**Overview of change in volume per atom and maximum atomic spin moment in point defects in crystals that contain iron**

For 15 point defects in crystals that contain iron, the change in volume per atom and maximum atomic spin moment were calculated with PBEsol using the unnamed plane-wave code, and the results are given below.

| crystal | crystal structure | defect | change in volume (%) | max. spin moment of an atom (μB) |
|---|---|---|---|---|
| FePd3 | Cu3Au type | 25% Ni | -0.81 | 3.3 |
| Ga4FeCo3 | P4/mmm | 25% Al | -0.34 | 0.3 |
| Zr2GaFe3 | P6_3/mmc | Zn-doped, cell of 36 atoms | -0.17 | 1.5 |
| Fe7Co4Ni3 | P4/mmm | 7.14% Cu | -0.08 | 2.7 |
| GaFe3 | Cu3Au type | Co-doped, cell of 32 atoms | -0.03 | 2.4 |
| AlInFe2Co4 | R-3m | 12.5% Cr | 0.04 | 2.7 |
| LiLa2FeO6 | R-3 | Zr-doped, cell of 40 atoms | 0.07 | 2.1 |
| Fe2CoPd | P4/mmm | Al-doped, cell of 32 atoms | 0.31 | 2.8 |
| CaFe2As2 | I4/mmm | 25% Mn | 1.00 | 1.3 |
| Fe3Ge2 | P-6m2 | 11.1% Al | 1.68 | 1.8 |
| Fe3Re | P6_3/mmc | 16.7% Cd | 1.90 | 0.7 |
| FeAs2 | Pnnm | Ir-doped, cell of 24 atoms | 2.24 | 0.4 |
| Fe11Si5 | Pm-3m | 10% Sb | 2.70 | 2.6 |
| FeSb2 | I4/mcm | Zn-doped, cell of 24 atoms | 3.86 | 1.7 |
| Fe5Co2Ni3 | P2/m | 20% Pt | 5.29 | 2.7 |

No clear tendency links the maximum atomic spin moment of these crystals to their change in volume per atom. The 3 crystals that contain gallium have a mean change in volume per atom of -0.18 %, the others a mean of 1.52 %.